## Density and volume per atom of crystals that contain cobalt

Below are the calculated density and volume per atom of 12 crystals that contain cobalt. The calculations used PBEsol as implemented in VASP. The mean atomic mass is not a result of the calculations, but follows directly from the chemical formula.

<table>
<tr><th>crystal</th><th>structure</th><th>density (g/cm³)</th><th>mean atomic mass (u)</th><th>volume per atom (Å³)</th></tr>
<tr><td>CoIrRuSi6</td><td>I4mm</td><td>6.79</td><td>57.9</td><td>14.150</td></tr>
<tr><td>Ti3Co4</td><td>I4/mmm</td><td>7.18</td><td>54.2</td><td>12.532</td></tr>
<tr><td>AlFe2Co</td><td>P4/mmm</td><td>7.24</td><td>49.4</td><td>11.327</td></tr>
<tr><td>MnCoSe</td><td>half-Heusler</td><td>7.58</td><td>64.3</td><td>14.090</td></tr>
<tr><td>CoNiGe4</td><td>R-3m</td><td>7.64</td><td>68.0</td><td>14.792</td></tr>
<tr><td>CoNi2Sn6</td><td>I4/mmm</td><td>8.39</td><td>98.7</td><td>19.529</td></tr>
<tr><td>Fe6CoNi</td><td>Amm2</td><td>8.51</td><td>56.6</td><td>11.048</td></tr>
<tr><td>Fe9CoPd2</td><td>P4/mmm</td><td>8.98</td><td>64.5</td><td>11.935</td></tr>
<tr><td>Mn2GaCo4Ge</td><td>R-3m</td><td>9.03</td><td>61.0</td><td>11.221</td></tr>
<tr><td>Fe2Co</td><td>R32</td><td>9.64</td><td>56.9</td><td>9.802</td></tr>
<tr><td>CoPtSeO</td><td>R3m</td><td>10.71</td><td>87.2</td><td>13.526</td></tr>
<tr><td>Lu2CoPtSb2</td><td>R3m</td><td>11.21</td><td>141.2</td><td>20.931</td></tr>
</table>

In most pairs of crystals, the one with the larger volume per atom also has the higher mean atomic mass. The comparison of CoIrRuSi6 with Fe9CoPd2 runs against the tendency: the volume per atom of CoIrRuSi6 is larger (14.150 Å³ against 11.935 Å³), whereas its mean atomic mass is lower (57.9 u against 64.5 u). The mean volume per atom is 11.028 Å³ for the 4 crystals that contain iron and 15.096 Å³ for all other entries.